The table below lists the maximum gap near the Fermi level, distance to the site's neighbours and change in volume per atom of 8 point defects in crystals that contain oxygen, as calculated with PBE in VASP.

```
crystal	crystal structure	defect	max. gap near the Fermi level (eV)	mean distance to neighbours (Å)	change in volume (%)
HfO2	P4_2/nmc	Y-doped, +0.75% biaxial strain in the (001) plane, cell of 24 atoms	4.75	2.28	0.6
HfSiO4	Cmmm	Y-doped, cell of 24 atoms	2.14	2.20	3.0
YBiO4	I4_1/amd	Lu-doped, cell of 24 atoms	2.09	2.38	-0.8
BaTiO3	R3m	La-doped, −1% biaxial strain in the (0001) plane, cell of 35 atoms	2.06	2.77	-1.9
SiO2	rutile	6.25% N	3.94	1.82	0.8
RbNa2BO3	Pmmn	Ge-doped, cell of 28 atoms	1.71	1.79	6.2
NaLuO2	I4_1/amd	Li-doped, cell of 32 atoms	4.26	2.19	-1.0
ScBO3	R-3c	8.33% N	2.35	1.44	1.2
```

Of the crystals in the table, La-doped BaTiO3 has the largest distance to the site's neighbours, at 2.77 Å, and ScBO3 with 8.33% N the smallest, at 1.44 Å. On the whole, crystals with a larger change in volume per atom have a smaller distance to the site's neighbours. The tendency does not hold in every case. Compare Y-doped HfO2 and Li-doped NaLuO2: the former has the larger change in volume per atom (0.6 % against -1.0 %), but its distance to the site's neighbours is larger (2.28 Å against 2.19 Å).